Maximum gap near the Fermi level and distance to the site's neighbours for a set of point defects in crystals that contain cadmium

For 13 point defects in crystals that contain cadmium, the maximum gap near the Fermi level and distance to the site's neighbours were calculated with r2SCAN, using VASP. The values are collected below.

| crystal | crystal structure | defect | max. gap near the Fermi level (eV) | mean distance to neighbours (Å) |
|---|---|---|---|---|
| Cd3HgSe2S2 | Pmm2 | P-doped, cell of 32 atoms | 0.7 | 2.4848 |
| CdSiSnO5 | C2/c | In-doped, cell of 32 atoms | 2.0 | 2.0225 |
| CdSe | wurtzite | 12.5% Be | 1.3 | 2.3178 |
| CdS2 | Pa-3 | Br-doped, cell of 24 atoms | 0.7 | 2.7785 |
| Cd5Te3Se2 | R3m | In-doped, cell of 30 atoms | 0.5 | 2.8806 |
| CdGeO3 | R-3c | Ga-doped, cell of 40 atoms | 2.0 | 1.9840 |
| CdPb3S4 | Pmmm | 8.33% Sb | 0.4 | 2.8473 |
| ZnIn4CdO8 | F-43m | Ga-doped, cell of 28 atoms | 1.7 | 2.0406 |
| CdHgS2 | P-4m2 | Ga-doped, cell of 32 atoms | 0.6 | 2.3218 |
| Cd5Se2S3 | I-4m2 | 20% Ag | 0.9 | 2.5325 |
| CdPbTeSe | R3m | 25% Cl | 0.5 | 3.1068 |
| CdSiP2 | I-42d | Ge-doped, cell of 32 atoms | 1.6 | 2.3272 |
| CdTe | wurtzite | P-doped, cell of 36 atoms | 1.2 | 2.5164 |

Sorting by distance to the site's neighbours roughly sorts by maximum gap near the Fermi level as well, but in the opposite direction. Compare Cd5Se2S3 with 20% Ag and Ga-doped CdHgS2: the distance to the site's neighbours is 2.5325 Å for Cd5Se2S3 with 20% Ag and 2.3218 Å for Ga-doped CdHgS2, while the maximum gap near the Fermi level is 0.9 eV and 0.6 eV. So here the larger distance to the site's neighbours goes with the larger maximum gap near the Fermi level. The mean maximum gap near the Fermi level is 1.9 eV for the 3 crystals that contain oxygen and 0.8 eV for those that do not. A similar distance to the site's neighbours does not mean a similar maximum gap near the Fermi level: Ga-doped CdHgS2 and Ge-doped CdSiP2 have distances to the site's neighbours of 2.3218 Å and 2.3272 Å but maximum gaps near the Fermi level of 0.6 eV and 1.6 eV.